**Crystals of two elements and their calculated transverse speed of sound and Poisson's ratio**

The table lists the transverse speed of sound and Poisson's ratio of 11 crystals of two elements. All values were calculated with r2SCAN in the unnamed code.

```
crystal    structure  transverse speed of sound (km/s)  Poisson's ratio
CoSi2         I4/mmm                               4.0           0.2966
Si7Pb             Pm                               3.7           0.2355
NbMo3           Cmmm                               3.3           0.3103
Cr2N           P-31m                               4.7           0.2905
SiPb       NiAs type                               1.6           0.3369
CdS         wurtzite                               1.9           0.3722
AlPd       CsCl type                               2.7           0.3455
Ag3Au     Cu3Au type                               1.6           0.3796
ThIr            Cmcm                               1.2           0.4239
SnC      zinc blende                               3.7           0.2246
MgTe             R3m                               1.9           0.3403
```

Cr2N has the highest transverse speed of sound in the table, at 4.7 km/s. ThIr has the lowest, at 1.2 km/s. The table shows a tendency. The transverse speed of sound mostly falls as the Poisson's ratio grows. Cr2N and SnC form an exception. Cr2N has the higher Poisson's ratio of the two, with 0.2905 against 0.2246. Its transverse speed of sound, however, is higher, with 4.7 km/s against 3.7 km/s. The tendency also fails for CdS and SiPb. Here CdS has a higher Poisson's ratio (0.3722 versus 0.3369). Its transverse speed of sound, however, is higher (1.9 km/s versus 1.6 km/s).